6 films with (001) faces that contain boron are listed below with their surface energy and work function. All values were calculated with r2SCAN in the unnamed plane-wave code.

| crystal | crystal structure | film | surface energy (J/m²) | work function (eV) |
|---|---|---|---|---|
| LaNiBN(001) | P4/nmm | 14.7 Å | 0.946 | 2.16 |
| ThRu2B2(001) | Fddd | 10.0 Å | 2.247 | 3.18 |
| Co2MoB4(001) | Immm | 6.2 Å | 2.615 | 5.08 |
| NbB(001) | Cmcm | 9.5 Å | 3.319 | 3.38 |
| CoB(001) | Pnma | 7.8 Å | 3.341 | 5.20 |
| ThB12(001) | Fm-3m | 11.3 Å | 3.630 | 4.96 |

Where the work function is larger, the surface energy is usually higher too. Compare Co2MoB4(001) and NbB(001): work function 5.08 eV against 3.38 eV, surface energy 2.615 J/m² against 3.319 J/m². Despite the larger work function, Co2MoB4(001) has the lower surface energy.